For 7 crystals of three elements, the volume per atom, Fermi velocity and formation energy were calculated with LDA using CP2K. The results are collected in the following table.

```
crystal                volume per atom (Å³)  mean Fermi velocity (×10⁵ m/s)  formation energy (eV/atom)
NiCu2Hg (P4/mmm)                     12.821                             5.8                        0.06
MgAl2Ga (I-4m2)                      17.178                            12.5                        0.03
Ga2SbP (R-3m)                        19.399                            11.9                       -0.03
ZnNiSb (half-Heusler)                16.349                             8.6                       -0.19
Mo2SbP (P-6m2)                       16.310                             4.9                       -0.20
GaInTe2 (P4/mmm)                     26.639                             8.1                       -0.26
ZnFeO2 (P4/mmm)                       9.445                             2.3                       -1.27
```

The largest volume per atom in the table belongs to GaInTe2 (26.639 Å³), whereas the smallest volume per atom is found for ZnFeO2 (9.445 Å³). Crystals with a larger volume per atom tend to have a higher Fermi velocity as well, although the relation is not strict. A counterexample is provided by GaInTe2 and MgAl2Ga. The former has the larger volume per atom, 26.639 Å³ as opposed to 17.178 Å³, but the lower Fermi velocity, 8.1 ×10⁵ m/s as opposed to 12.5 ×10⁵ m/s. Averaged over the 3 crystals that contain gallium, the volume per atom is 21.072 Å³. The average for the other crystals is 13.731 Å³.